### Ionisation energy, electron affinity and band gap of films that contain oxygen

The table lists 9 films that contain oxygen with their ionisation energy, electron affinity and band gap. All values were calculated with PBE0 in the unnamed plane-wave code. The structures were relaxed beforehand with PBE.

```
crystal	crystal structure	film	ionisation energy (eV)	electron affinity (eV)	band gap (eV)
Mg2CdO3(10-10)	P-3m1	10.8 Å	4.52	3.1	1.45
ZnCd3O4(010)	C2/m	4.9 Å	5.83	4.2	1.66
FeSiO3(001)	C2/c	5.0 Å	6.54	3.9	2.61
MgCoO2(100)	Pmn2_1	6.6 Å	6.02	2.3	3.74
ScAl2InO6(010)	P2_1/c	7.7 Å	7.30	3.5	3.82
MgAlInO4(11-20)	R3m	8.3 Å	7.07	3.1	3.99
V2Cd2O7(110)	C2/m	11.1 Å	8.65	3.7	4.91
ScPO4(100)	I-4	11.4 Å	8.09	2.9	5.16
Sr2TiSnO6(100)	I4/m	5.6 Å	6.85	1.7	5.19
```

Compare the ionisation energy with the band gap. In most cases the crystal whose ionisation energy is higher also has the larger band gap. Compare ScAl2InO6(010) and Sr2TiSnO6(100). ScAl2InO6(010) has the higher ionisation energy, 7.30 eV against 6.85 eV. But its band gap, 3.82 eV, is smaller than the 5.19 eV of Sr2TiSnO6(100). Split the table in two. The 3 crystals that contain cadmium have a mean band gap of 2.67 eV. The others have a mean of 4.08 eV.